**Point defects in crystals that contain zinc: calculated change in volume per atom, maximum gap near the Fermi level and distance to the site's neighbours**

What follows is a table of 8 point defects in crystals that contain zinc with their change in volume per atom, maximum gap near the Fermi level and distance to the site's neighbours, each value calculated with PBEsol in VASP.

```
crystal    crystal structure                      defect  change in volume (%)  max. gap near the Fermi level (eV)  mean distance to neighbours (Å)
Zn3P2S8                P-4n2  Li-doped, cell of 26 atoms                   0.7                               2.349                             2.35
ZnS                   P6_3mc  Se-doped, cell of 32 atoms                   0.8                               2.023                             2.41
Mg6ZnCdO8             P4/mmm   P-doped, cell of 32 atoms                  10.1                               1.080                             2.56
MgZnTe2                 P3m1                    16.7% As                  -3.4                               1.006                             2.59
ZnCdTe2                 P3m1  Se-doped, cell of 36 atoms                  -1.1                               0.744                             2.60
Zn8SeS7                 P3m1                    14.3% Cl                   3.9                               0.594                             2.63
Zn3Te2Se                  Cm                    8.33% Ga                   1.2                               0.747                             2.68
Mg3ZnSe4                R-3m                      25% Br                   6.8                               0.949                             2.97
```

The maximum gap near the Fermi level tends to move opposite to the distance to the site's neighbours, in the sense that crystals whose distance to the site's neighbours is larger mostly have a smaller maximum gap near the Fermi level. An example that does not follow the pattern is Mg3ZnSe4 with 25% Br, whose distance to the site's neighbours of 2.97 Å exceeds the 2.60 Å of Se-doped ZnCdTe2, while the maximum gap near the Fermi level of Mg3ZnSe4 with 25% Br (0.949 eV) is larger than that of Se-doped ZnCdTe2 (0.744 eV). The mean distance to the site's neighbours is 2.76 Å for the 3 crystals that contain selenium and 2.50 Å for all the others.